# Surface energy and mean nearest-neighbour distance across films that contain oxygen

This entry collects surface energy and mean nearest-neighbour distance of 9 films that contain oxygen. We calculated everything with MACE-MPA-0, using MACE 0.3.16.

| crystal | crystal structure | film | surface energy (J/m²) | mean nearest-neighbour distance (Å) |
|---|---|---|---|---|
| LaSbSe2O(100) | P4/nmm | 8.1 Å | 0.40 | 2.49 |
| TaAlO4(001) | C2/m | 18.4 Å | 0.77 | 1.88 |
| TiSiO4(100) | C2/m | 8.9 Å | 0.83 | 1.79 |
| Ce2O3(0001) | P-3m1 | 11.9 Å | 0.65 | 2.37 |
| CuBiSeO(100) | P4/nmm | 4.0 Å | 0.29 | 2.27 |
| TaCrO4(100) | Pmn2_1 | 7.6 Å | 1.37 | 1.88 |
| ZnBe3O4(010) | Amm2 | 10.2 Å | 3.07 | 1.62 |
| TiTaO4(010) | Cmmm | 3.4 Å | 0.91 | 1.98 |
| Na2HgO2(110) | I4/mmm | 4.9 Å | 0.23 | 2.15 |

- Of all crystals in the table, ZnBe3O4(010) has the highest surface energy (3.07 J/m²) and Na2HgO2(110) the lowest surface energy (0.23 J/m²).
- Surface energy and mean nearest-neighbour distance tend to move in opposite directions here: where the surface energy is higher, the mean nearest-neighbour distance is mostly smaller.
- LaSbSe2O(100) and Na2HgO2(110) don't fit this. The surface energy of LaSbSe2O(100) is higher (0.40 J/m² vs. 0.23 J/m²), but its mean nearest-neighbour distance of 2.49 Å is larger than the 2.15 Å of Na2HgO2(110).